The table lists 12 crystals of three elements with their density of states near the Fermi level and net spin moment per atom, all calculated with SCAN in VASP. Before these calculations, the structures had been relaxed with PBEsol.

```
crystal   structure  DOS within 0.2 eV of the Fermi level (states/eV per atom)  net moment per atom (μB)
Fe2NiIr        P2/m                                                        0.9                     1.644
TaNbCo4       F-43m                                                        0.7                     0.998
MnFe2Ni5       Cmmm                                                        0.7                     1.590
FeNiB          Ima2                                                        0.5                     0.895
Fe2GeO         Cmmm                                                        0.5                     1.421
CrRuAs2      Pmc2_1                                                        0.5                     0.720
MnCo2Ge     Heusler                                                        0.3                     1.253
Zr3CrN4       Pm-3m                                                        0.3                     0.412
LaMnSi2        Cmcm                                                        0.3                     0.505
MnCo2Si     Heusler                                                        0.3                     1.250
Co2SiGe      Pmn2_1                                                        0.2                     0.260
NbVO4         P-4m2                                                        0.0                     0.333
```

On the whole, the net spin moment per atom rises with the density of states near the Fermi level: where the density of states near the Fermi level is higher, the net spin moment per atom tends to be larger too. One case against the tendency: CrRuAs2 has a density of states near the Fermi level of 0.5 states/eV per atom and MnCo2Ge one of 0.3 states/eV per atom, but the net spin moment per atom of CrRuAs2 (0.720 μB) is smaller than that of MnCo2Ge (1.253 μB). The tendency also breaks for TaNbCo4 and Fe2GeO. The density of states near the Fermi level is higher for TaNbCo4 (0.7 states/eV per atom) than for Fe2GeO (0.5 states/eV per atom), yet the net spin moment per atom is smaller for TaNbCo4 (0.998 μB) than for Fe2GeO (1.421 μB). Of the crystals in the table, Fe2NiIr has the largest net spin moment per atom, 1.644 μB, and Co2SiGe the smallest, 0.260 μB. The mean net spin moment per atom is 1.387 μB for the 4 crystals that contain iron and 0.716 μB for those that do not.